This table holds calculated mean nearest-neighbour distance and reflectance at 589 nm for 9 crystals that contain gallium. The calculations were done in VASP 6.6.1 at the PBEsol level. Calculations of this kind do not show whether all of these crystals can be made, and some of them exist only on paper.

```
crystal             structure  mean nearest-neighbour distance (Å)  reflectance at 589 nm (%)
GaCd2AgO4                Ama2                               1.9890                         14
GaCd2AgO4                 I-4                               2.0003                         14
GaCd2AgO4               I-42m                               2.0004                         15
NdGaO3       cubic perovskite                               2.0715                         17
GdGaO3       cubic perovskite                               2.0614                         22
GaInAu2S4               I-42m                               2.3716                         26
AlGa4In3Sb8                Pm                               2.6835                         46
Mn4Ga5Ni               P4/mmm                               2.5689                         51
VMnGaNi                 F-43m                               2.4742                         59
```

The 5 crystals that contain oxygen have a mean reflectance at 589 nm of 16 %. For the others, the mean is 46 %. There is a tendency for the reflectance at 589 nm to be higher when the mean nearest-neighbour distance is larger. One exception is AlGa4In3Sb8. Its mean nearest-neighbour distance is larger than that of VMnGaNi (2.6835 Å against 2.4742 Å), and still its reflectance at 589 nm, at 46 %, is lower than that of VMnGaNi, at 59 %.